Calculations with PET-MAD-S 1.6 in UPET 0.3.1 give the maximum zone-centre phonon frequency without LO shift and bulk modulus of 18 crystals that contain phosphorus, collected in the table.

| crystal | structure | max. phonon at Γ, no LO shift (cm⁻¹) | bulk modulus (GPa) |
|---|---|---|---|
| Ga7As6P | R3 | 336.47 | 64.6 |
| In2AsP | C2 | 309.29 | 60.0 |
| AlGa4Sb4P | Cm | 330.51 | 53.2 |
| Ga4InP5 | Cm | 371.08 | 75.0 |
| InTlPN | R3m | 443.75 | 81.2 |
| Sc2In2P3F3 | C2 | 443.38 | 52.0 |
| NaCdP | P6_3mc | 266.56 | 31.8 |
| GaIn2AsP2 | Cm | 344.99 | 64.8 |
| InBAsP | P-4m2 | 650.61 | 92.6 |
| Al2In3Sb4P | R3m | 352.46 | 49.5 |
| Cd2Pb2Sb3P | C2 | 271.80 | 41.2 |
| Al3Ga2As4P | I-4m2 | 431.97 | 68.2 |
| In2AsP | Pca2_1 | 312.83 | 59.1 |
| AlInP2 | R3m | 413.42 | 71.4 |
| Ga2In2SbP3 | Pm | 336.10 | 61.3 |
| Zn2Ge2SbAsP2 | P1 | 349.48 | 66.4 |
| Ba2AuP | Heusler | 142.35 | 42.3 |
| InCuSn2P4 | I-4 | 333.93 | 68.3 |

In most cases, the maximum zone-centre phonon frequency without LO shift is higher where the bulk modulus is higher. InCuSn2P4 departs from this trend: its bulk modulus of 68.3 GPa exceeds the 52.0 GPa of Sc2In2P3F3, yet its maximum zone-centre phonon frequency without LO shift of 333.93 cm⁻¹ is lower than the 443.38 cm⁻¹ of Sc2In2P3F3. The maximum zone-centre phonon frequency without LO shift spans from 142.35 cm⁻¹ for Ba2AuP to 650.61 cm⁻¹ for InBAsP.